Single layers: band gap, ionisation energy and electron affinity

Listed below are 12 single layers with their band gap, ionisation energy and electron affinity, as calculated with LDA in Quantum ESPRESSO. The crystal structures had been relaxed beforehand with PBEsol.

```
crystal	band gap (eV)	ionisation energy (eV)	electron affinity (eV)
ZrHf2S6	1.0	6.50	5.5
MoS3	0.5	6.27	5.7
SiP	1.6	5.92	4.3
GeO	2.0	5.78	3.8
Si3AsP2	1.5	5.76	4.3
SnO	3.0	5.70	2.7
ZrHfSe4	0.3	5.69	5.4
Si3As2P	1.4	5.57	4.2
SiAs	1.5	5.52	4.1
WMoSe4	1.5	5.48	3.9
W2MoSe6	1.6	5.44	3.8
HfPtSe4	0.6	5.37	4.8
```

Crystals with a larger band gap tended to have a smaller electron affinity. An exception was SiP: its band gap of 1.6 eV was larger than the 1.5 eV of SiAs, yet its electron affinity, 4.3 eV, was larger than that of SiAs, 4.1 eV. Taken separately, the 3 crystals that contain hafnium averaged 0.6 eV in band gap, while the others averaged 1.6 eV. SnO showed the largest band gap in the table (3.0 eV), while the smallest band gap, 0.3 eV, was found for ZrHfSe4.